## Calculated maximum atomic spin moment and Fermi velocity of crystals of two elements

The table below collects the maximum atomic spin moment and Fermi velocity for 15 crystals of two elements. Every value comes from an LDA calculation carried out in FLEUR. Structural relaxation was done in a separate, earlier step with PBE, and the values here were computed on the resulting structures.

| crystal | structure | max. spin moment of an atom (μB) | mean Fermi velocity (×10⁵ m/s) |
|---|---|---|---|
| Ni3Pt | Fm-3m | 0.0 | 2.186 |
| TiCu | NiAs type | 0.3 | 1.389 |
| TaMn | Cmmm | 0.4 | 3.554 |
| TiAg | CsCl type | 0.5 | 2.264 |
| HfV | WC type | 0.9 | 2.099 |
| CoIr | NiAs type | 1.3 | 3.070 |
| CoCu2 | I4/mmm | 1.6 | 3.306 |
| CoRh | R-3m | 1.7 | 3.371 |
| MnB2 | P6/mmm | 1.7 | 4.595 |
| Co2Rh | CdI2 type | 1.7 | 2.873 |
| MnGa | P4/mmm | 2.4 | 4.660 |
| ErSb | rock salt | 2.5 | 0.428 |
| FeSe | NiAs type | 2.7 | 1.162 |
| MnRu | CsCl type | 2.9 | 4.540 |
| MnS | NiAs type | 3.7 | 2.532 |

In this table, the Fermi velocity and the maximum atomic spin moment show no clear relation to each other.